Crystals with the rutile structure: density, minimum direct gap and lattice parameter a

Here you will find 6 crystals with the rutile structure with their density, minimum direct gap and lattice parameter a, each value calculated using PBE+U as implemented in VASP.

| crystal | density (g/cm³) | minimum direct gap (eV) | a (Å) |
|---|---|---|---|
| CoF2 | 4.5 | 3.4 | 4.75 |
| MgF2 | 3.1 | 6.9 | 4.68 |
| ZnF2 | 4.9 | 4.6 | 4.73 |
| MnF2 | 3.8 | 3.7 | 4.95 |
| CaF2 | 2.6 | 6.8 | 5.23 |
| CdF2 | 5.2 | 2.9 | 5.21 |

The highest density in the table belongs to CdF2, at 5.2 g/cm³. At the other end, CaF2 has the lowest density, at 2.6 g/cm³. There is a general tendency for a larger minimum direct gap to go with a lower density. Do not expect it to hold for every pair. MgF2 runs against this trend. Its minimum direct gap is larger than that of CaF2 (6.9 eV against 6.8 eV), yet its density is higher (3.1 g/cm³ against 2.6 g/cm³).